**Calculated layer spacing and band gap for sheets that contain nitrogen**

Here are 8 sheets that contain nitrogen with their layer spacing and band gap. These values come from PBE+D3(BJ) calculations run in the unnamed code.

| crystal | form | layer spacing (Å) | band gap (eV) |
|---|---|---|---|
| ZrTiTe2N | 2 layers | 9.828 | 0.0 |
| HfBrN | 2 layers | 8.639 | 2.1 |
| Zr2TiSnN4Cl4 | 3 layers | 8.037 | 1.3 |
| Ti2BrN2Cl | 2 layers | 8.023 | 0.2 |
| Ti4BrN4Cl3 | 2 layers | 7.929 | 0.4 |
| SiPbN2 | 3 layers | 7.188 | 0.0 |
| Zn2NCl | 2 layers | 6.491 | 0.0 |
| BiSbN2F2 | 2 layers | 5.896 | 1.8 |

Compare Zr2TiSnN4Cl4 and Ti2BrN2Cl. Their layer spacing is almost equal, 8.037 Å and 8.023 Å, while the band gap is 1.3 eV for Zr2TiSnN4Cl4 and 0.2 eV for Ti2BrN2Cl. Layer spacing and band gap don't seem to be connected in any obvious way here.